Minimum direct gaps across a set of crystals of two elements

Using Elk with LDA, I calculated the minimum direct gaps of 13 crystals of two elements, as listed below. All structures had been relaxed with PBE+D3(BJ) first, and the calculations here were done on those. Unlike the other columns, the mean atomic mass came from the formula alone.

| crystal | structure | minimum direct gap (eV) | mean atomic mass (u) |
|---|---|---|---|
| Sb2S3 | P-3m1 | 0.27 | 67.9 |
| ZnSe | P6_222 | 0.51 | 72.2 |
| ZnSe | zinc blende | 1.07 | 72.2 |
| HfSe2 | CdI2 type | 1.25 | 112.1 |
| SnS2 | CdI2 type | 1.46 | 60.9 |
| BeCl2 | fluorite | 1.85 | 26.6 |
| PbF4 | I4/mmm | 1.93 | 56.6 |
| SnCl4 | P2/c | 2.08 | 52.1 |
| ZnO | rock salt | 2.11 | 40.7 |
| PbO | P4/nmm | 2.11 | 111.6 |
| BaCl2 | CdI2 type | 4.64 | 69.4 |
| HfO2 | CdI2 type | 4.69 | 70.2 |
| BaCl2 | fluorite | 5.34 | 69.4 |

Across these crystals, knowing the mean atomic mass told little about the minimum direct gap. Taking only the 4 crystals that contain chlorine, I got a mean minimum direct gap of 3.48 eV. The others gave a mean of 1.71 eV.